Computed elastic constant C12, elastic constant C33, mean nearest-neighbour distance and elastic constant C11 of selected crystals of two elements

This table reports calculated elastic constant C12, elastic constant C33, mean nearest-neighbour distance and elastic constant C11 for 15 crystals of two elements. The calculations used PET-OMat-S in UPET.

```
crystal  structure  C12 (GPa)  C33 (GPa)  mean nearest-neighbour distance (Å)  C11 (GPa)
Ag2Pb3       P-3m1         41         61                                3.070      54.42
Tl2Pt       I4/mcm         49        115                                2.947      88.07
VAg3        P4/mmm         96        130                                2.807      94.80
TaCu          R-3m        161        259                                2.802     210.59
ThPt5       P6/mmm        151        338                                2.776     284.69
HfSe     NiAs type         81        256                                2.737     221.95
MnPt        P4/mmm         54        212                                2.718     234.18
NiW2        I4/mmm        248        393                                2.671     287.08
PdRu4        P-3m1        167        482                                2.652     472.23
Ta7Cu6        R-3m        151        278                                2.594     281.63
TaP         I4_1md        165        299                                2.533     345.20
CuRu2       P4/mmm         11        369                                2.493     293.68
Ni3Sb         R-3m        100        161                                2.475     121.06
Co7Cu3        P3m1        139        310                                2.455     293.66
Fe11Ni       P-6m2         77        364                                2.408     344.61
```

In most cases, the elastic constant C11 is lower where the mean nearest-neighbour distance is larger. ThPt5 and Ni3Sb run counter to this trend. The mean nearest-neighbour distance is 2.776 Å for ThPt5 and 2.475 Å for Ni3Sb, whereas the elastic constant C11 is 284.69 GPa and 121.06 GPa, so that the elastic constant C11 of ThPt5 is higher despite its larger mean nearest-neighbour distance. Ag2Pb3 has the largest mean nearest-neighbour distance in the table (3.070 Å), and Fe11Ni the smallest mean nearest-neighbour distance (2.408 Å). With almost equal mean nearest-neighbour distance, 2.475 Å for Ni3Sb and 2.455 Å for Co7Cu3, the two crystals still differ markedly in elastic constant C11, at 121.06 GPa and 293.66 GPa.